The bulk modulus and elastic constant C11 of 13 crystals of space group P4/mmm, calculated at the PET-MAD-S 1.6 level with UPET, are listed in the table.

```json
[
  {"crystal": "ZrHfC2", "bulk modulus (GPa)": 208.2, "C11 (GPa)": 419},
  {"crystal": "GaInN2", "bulk modulus (GPa)": 215.3, "C11 (GPa)": 405},
  {"crystal": "ZnPt", "bulk modulus (GPa)": 179.0, "C11 (GPa)": 293},
  {"crystal": "ZnAgPt2", "bulk modulus (GPa)": 166.9, "C11 (GPa)": 221},
  {"crystal": "HfAl", "bulk modulus (GPa)": 113.5, "C11 (GPa)": 191},
  {"crystal": "CaMgS2", "bulk modulus (GPa)": 67.5, "C11 (GPa)": 128},
  {"crystal": "ZnSnTeSe", "bulk modulus (GPa)": 52.6, "C11 (GPa)": 105},
  {"crystal": "Sc2AlGaSb4", "bulk modulus (GPa)": 64.0, "C11 (GPa)": 100},
  {"crystal": "CaAg2IN", "bulk modulus (GPa)": 62.2, "C11 (GPa)": 91},
  {"crystal": "Ba3ZnP2S", "bulk modulus (GPa)": 37.6, "C11 (GPa)": 67},
  {"crystal": "HgSnPb2Te4", "bulk modulus (GPa)": 38.5, "C11 (GPa)": 66},
  {"crystal": "Tl2BrCl", "bulk modulus (GPa)": 22.6, "C11 (GPa)": 41},
  {"crystal": "Cs3Rb2Cl5", "bulk modulus (GPa)": 18.1, "C11 (GPa)": 40}
]
```

The bulk moduli range from 18.1 GPa for Cs3Rb2Cl5 to 215.3 GPa for GaInN2. Crystals with a higher elastic constant C11 tend to show a higher bulk modulus as well. This tendency is not followed by ZrHfC2 and GaInN2. Although the elastic constant C11 of ZrHfC2 is higher (419 GPa against 405 GPa), its bulk modulus of 208.2 GPa is lower than the 215.3 GPa of GaInN2. It is not shown by such calculations that all of these crystals can be produced, and several are known only from theory.